Minimum optical phonon frequency and elastic constant C12 of crystals of space group P-6m2, calculated

We calculated minimum optical phonon frequency and elastic constant C12 for 11 crystals of space group P-6m2. The runs used PBE in VASP. Results are in the table. Note on the mass column: it is taken from the formula and was not calculated.

| crystal | min. optical phonon at Γ (cm⁻¹) | C12 (GPa) | mean atomic mass (u) |
|---|---|---|---|
| ZrWC2 | 160.06 | 182 | 74.77 |
| Ta2AsP | 148.45 | 107 | 116.95 |
| ScV2BrN2 | 60.50 | 59 | 42.46 |
| CuRu3 | 99.02 | 158 | 91.69 |
| ZrTaN2 | 134.89 | 175 | 75.05 |
| Nb3CN2 | 153.32 | 196 | 53.12 |
| Zr2TaNbN4 | 91.22 | 175 | 64.04 |
| RhRu3 | 122.76 | 181 | 101.53 |
| La2Se2S | −54.70 | 62 | 93.56 |
| CdPt2Sn | 95.35 | 107 | 155.32 |
| NaAuHg | 39.36 | 53 | 140.18 |

The trend is positive. Crystals whose minimum optical phonon frequency is higher usually show a higher elastic constant C12. The trend fails for Ta2AsP and Zr2TaNbN4. Of the two, Ta2AsP has the higher minimum optical phonon frequency, at 148.45 cm⁻¹ against 91.22 cm⁻¹. Yet its elastic constant C12 of 107 GPa is lower than the 175 GPa of Zr2TaNbN4. The 3 crystals that contain zirconium have a mean elastic constant C12 of 177 GPa. The others average 115 GPa. The elastic constant C12 of Nb3CN2 is the highest in the set (196 GPa). The elastic constant C12 of NaAuHg is the lowest (53 GPa). Some frequencies in the table may be negative. These stand for imaginary modes, and the structure is then not stable in this form.